We calculated the minimum direct gap and electron affinity of 7 films that contain zinc with PBE, using SIESTA 5.4.2. The results are shown in the table below. The atomic positions and cell shapes come from an earlier relaxation with LDA.

| crystal | crystal structure | film | minimum direct gap (eV) | electron affinity (eV) |
|---|---|---|---|---|
| Mg3Zn2O5(100) | C2/m | 17.1 Å | 0.163 | 3.64 |
| InGaZnO4(11-20) | R3m | 4.9 Å | 1.327 | 4.35 |
| Zn2CdHg2Te5(010) | Cm | 8.8 Å | 1.575 | 3.40 |
| ZnTe(110) | zinc blende | 12.7 Å | 2.181 | 2.84 |
| ZnHgTeSe(11-20) | R3m | 4.2 Å | 2.279 | 3.02 |
| ZnCdSe2(11-20) | P3m1 | 4.1 Å | 2.834 | 3.16 |
| ScZnAlO4(11-20) | R3m | 6.4 Å | 3.472 | 2.48 |

Of all the crystals in the table, ScZnAlO4(11-20) has the largest minimum direct gap, at 3.472 eV, and Mg3Zn2O5(100) has the smallest minimum direct gap, at 0.163 eV. Comparing any two crystals in the table, the one with the larger minimum direct gap will usually have the smaller electron affinity. This is a general pattern rather than a rule without exceptions. One exception is given by ZnCdSe2(11-20) and ZnTe(110), with values of minimum direct gap of 2.834 eV and 2.181 eV and values of electron affinity of 3.16 eV and 2.84 eV. Here the crystal with the larger minimum direct gap, ZnCdSe2(11-20), has the larger electron affinity.